## Films that contain phosphorus: surface energy and mean nearest-neighbour distance

Here you will find 19 films that contain phosphorus, each with its surface energy and mean nearest-neighbour distance as calculated in SevenNet at the SevenNet-l3i5 level.

```
crystal            crystal structure    film  surface energy (J/m²)  mean nearest-neighbour distance (Å)
NiP2(001)                       C2/c  12.1 Å                   0.99                                2.180
AlGa2As2P(11-20)                P3m1   4.0 Å                   0.53                                2.370
CaCd2P2(11-20)                 P-3m1   4.3 Å                   0.61                                2.634
MoP2(100)                       C2/m  11.2 Å                   1.36                                2.426
In6SbAs3P2(10-10)               P31m  12.9 Å                   0.46                                2.623
AgP2(100)                     P2_1/c  11.3 Å                   0.23                                2.309
B2PN(11-20)                      R3m   7.2 Å                   0.12                                1.621
Li3PSe2S2(100)               P-42_1m   9.2 Å                   0.18                                2.258
In3AsP2(100)                   I-4m2   6.4 Å                   0.54                                2.586
AlInSbP(11-20)                   R3m   6.3 Å                   0.37                                2.508
Ti2PBr(11-20)                  P-6m2   5.1 Å                   0.80                                2.515
Nb6AsP5(010)                    Imm2  15.0 Å                   2.44                                2.510
Ga2InAsP2(010)                    Cm   6.0 Å                   0.63                                2.411
Al3AsP2(11-20)                  P3m1   7.8 Å                   0.81                                2.368
Mg2PCl(11-20)                   P3m1  11.9 Å                   0.53                                2.467
CaAg2P2(100)                  I4/mmm   8.4 Å                   0.61                                2.507
AlP(110)                 zinc blende   3.9 Å                   0.75                                2.328
K2PbPCl(100)                    Cmmm   6.5 Å                   0.06                                3.014
GaP(110)                 zinc blende   7.7 Å                   0.69                                2.342
```

Of all the crystals listed, K2PbPCl(100) comes out with the largest mean nearest-neighbour distance (3.014 Å), while B2PN(11-20) has the smallest (1.621 Å). In this table, the surface energy and the mean nearest-neighbour distance show no clear relation.